## Overview of band gaps for crystals of space group Imm2

For 11 crystals of space group Imm2, the table lists band gaps. These are calculated values, obtained with SCAN in GPAW. For the geometries, I used structures that had been relaxed with PBEsol beforehand. Just to be clear, the mean atomic masses are not computed results but are simply derived from the formulae.

<table>
<tr><th>crystal</th><th>mean atomic mass (u)</th><th>band gap (eV)</th></tr>
<tr><td>Ga2SbAsP2</td><td>66</td><td>0.0</td></tr>
<tr><td>Nb2AsP</td><td>73</td><td>0.0</td></tr>
<tr><td>Ga2InSb3</td><td>103</td><td>0.0</td></tr>
<tr><td>Ga2InAs3</td><td>80</td><td>0.4</td></tr>
<tr><td>Al2GaSbAs2</td><td>66</td><td>1.3</td></tr>
<tr><td>AlGaInN3</td><td>42</td><td>1.6</td></tr>
<tr><td>Ga3AsP2</td><td>58</td><td>1.7</td></tr>
<tr><td>Zn4CdSe4S</td><td>72</td><td>1.7</td></tr>
<tr><td>Ga2InP3</td><td>58</td><td>1.7</td></tr>
<tr><td>Al2InP3</td><td>44</td><td>1.8</td></tr>
<tr><td>Al2GaP3</td><td>36</td><td>1.9</td></tr>
</table>

In Ga2InP3 1.7 eV, Ga2InAs3 0.4 eV, Ga2InSb3 0.0 eV, where only one element moves down its group, the band gap goes down steadily. If you compare two crystals, the one with the larger band gap usually has the lower mean atomic mass. Ga2InAs3 goes against this: its band gap is larger than that of Ga2SbAsP2 (0.4 eV against 0.0 eV), yet its mean atomic mass is higher (80 u against 66 u). Whether all of these crystals can be made is not something calculations like these can settle. Some of them exist only on paper.